Calculated ionisation energy and band gap are given here for 11 films with (010) faces. The method is PBE+rVV10L, and the program is VASP. Relaxation of the structures was done separately, with PBEsol.

| crystal | crystal structure | film | ionisation energy (eV) | band gap (eV) |
|---|---|---|---|---|
| ZrHfO4(010) | Pc | 10.1 Å | 7.1 | 3.430 |
| PbF2(010) | Pnma | 7.7 Å | 6.6 | 4.346 |
| Sc5Al5In10Sb4N16(010) | – | 8 Å, Sb at the surface | 5.3 | 0.909 |
| Ca2SnO4(010) | Pbam | 9.7 Å | 5.2 | 2.685 |
| AlGa2As3(010) | Imm2 | 18.1 Å | 5.1 | 0.827 |
| AlGaInAs3(010) | Imm2 | 8.2 Å | 5.0 | 0.963 |
| ScAlIn2N4(010) | – | 8 Å, N at the surface | 4.9 | 1.167 |
| SnPb5Se6(010) | C2/m | 12.9 Å | 4.3 | 0.542 |
| Ge2Sb2Te5(010) | Cm | 6.0 Å | 4.3 | 0.509 |
| YIn2N3(010) | Immm | 9.6 Å | 4.1 | 0.455 |
| RbYCdAs2(010) | Cmc2_1 | 15.0 Å | 3.5 | 0.279 |

The band gap is largest for PbF2(010) (4.346 eV). It is smallest for RbYCdAs2(010) (0.279 eV). A larger band gap mostly goes with a higher ionisation energy. This is a tendency, not a strict rule. The tendency fails for ScAlIn2N4(010) and Sc5Al5In10Sb4N16(010). The band gap is 1.167 eV for ScAlIn2N4(010) and 0.909 eV for Sc5Al5In10Sb4N16(010). The ionisation energy is 4.9 eV for ScAlIn2N4(010) and 5.3 eV for Sc5Al5In10Sb4N16(010), so that of ScAlIn2N4(010) is lower.